Density, density of states near the Fermi level and mean nearest-neighbour distance of crystals of space group P-6m2 that contain iridium

Using VASP with PBEsol, density, density of states near the Fermi level and mean nearest-neighbour distance were calculated for 13 crystals of space group P-6m2 that contain iridium. The table gives the results. The column for mean atomic mass is taken from the formula of each crystal.

```
crystal  density (g/cm³)  mean atomic mass (u)  DOS within 0.2 eV of the Fermi level (states/eV per atom)  mean nearest-neighbour distance (Å)
Cu7Ir               10.2                 79.63                                                       0.44                                 2.36
Mn6PdIr             11.5                 78.53                                                       0.73                                 2.40
Co7Ir               11.4                 75.59                                                       1.00                                 2.44
Co6NiIr             11.5                 75.56                                                       0.98                                 2.45
Co3Ir               13.2                 92.25                                                       1.24                                 2.47
Co2NiIr             13.1                 92.19                                                       1.30                                 2.47
Cu6RhIr             11.6                 84.55                                                       0.89                                 2.56
Al2CuIr              9.3                 77.43                                                       0.55                                 2.57
IrRu7               13.9                112.46                                                       0.75                                 2.63
NiPtIr6             21.0                175.89                                                       1.71                                 2.67
Ir9Mo               21.3                182.59                                                       1.07                                 2.70
Ti6PdIr              7.8                 73.23                                                       1.40                                 2.70
Pt3Ir               21.7                194.37                                                       1.76                                 2.73
```

Sorting by mean atomic mass puts the crystals roughly, but not strictly, in order of rising density. Cu7Ir and Co6NiIr go against this: Cu7Ir has the higher mean atomic mass (79.63 u against 75.56 u), yet its density is lower, 10.2 g/cm³ against 11.5 g/cm³. Density is mean atomic mass over volume per atom. For Cu7Ir the atoms are heavier, but the volume per atom is 13.00 Å³ against 10.90 Å³ for Co6NiIr. This larger volume makes Cu7Ir the less dense crystal. At 21.7 g/cm³, the density of Pt3Ir is the highest in the set, while Ti6PdIr sits at the bottom with 7.8 g/cm³. The 3 crystals that contain copper have a mean density of 10.4 g/cm³. The others average 14.6 g/cm³.